**Table of lattice parameter a and band gap for crystals of space group P6_3/mmc that contain tellurium**

I ran r2SCAN+rVV10 calculations in VASP 6.6.1 for 8 crystals of space group P6_3/mmc that contain tellurium, and the table gives their lattice parameter a and band gap.

| crystal | a (Å) | band gap (eV) |
|---|---|---|
| GaTe | 4.0705 | 0.5 |
| ReTe2 | 3.6869 | 0.0 |
| NbTe2 | 3.6906 | 0.0 |
| Na2Te | 5.1711 | 1.7 |
| MoTe2 | 3.5464 | 0.9 |
| WTe2 | 3.5390 | 1.0 |
| InTe | 4.3114 | 0.7 |
| HfTe2 | 3.9062 | 0.0 |

There is no clear trend linking the band gap to the lattice parameter a in these results.